### Point defects in crystals that contain platinum: density of states near the Fermi level and change in volume per atom

Below are density of states near the Fermi level and change in volume per atom for 13 point defects in crystals that contain platinum. All values come from PBEsol calculations run in VASP.

| crystal | crystal structure | defect | DOS within 0.4 eV of the Fermi level (states/eV per atom) | change in volume (%) |
|---|---|---|---|---|
| Pt2SiGe | Pmma | 12.5% Ga | 0.2 | −0.3 |
| PtSi | Pnma | 25% Al | 0.2 | 0.5 |
| PdPtGe | P-62m | Al-doped, cell of 27 atoms | 0.3 | −0.2 |
| PtSn | NiAs type | Ni-doped, cell of 32 atoms | 0.4 | −0.9 |
| HgPtSn | half-Heusler | Ga-doped, cell of 24 atoms | 0.4 | 0.9 |
| NiPtSi2 | P4mm | 12.5% Pb | 0.4 | 3.9 |
| ZnAgPt2 | P4/mmm | Cd-doped, cell of 32 atoms | 0.4 | 0.4 |
| Al3NiPtRh | P4mm | 8.33% Fe | 0.5 | −0.3 |
| PtRuO4 | Cmmm | F-doped, cell of 24 atoms | 0.6 | 1.2 |
| LaPt5 | P6/mmm | 16.7% Ba | 0.6 | 0.5 |
| Nb3Pt | Pm-3n | Zr-doped, cell of 32 atoms | 1.0 | 0.7 |
| Mn2Ni5Pt | P4/mmm | 5% Cu | 1.1 | 0.3 |
| Pt | fcc | Mn-doped, cell of 27 atoms | 1.4 | −0.5 |

NiPtSi2 with 12.5% Pb and Ni-doped PtSn mark the two ends of the range in change in volume per atom, with 3.9 % and −0.9 %. Density of states near the Fermi level and change in volume per atom do not appear to be linked in any clear way here.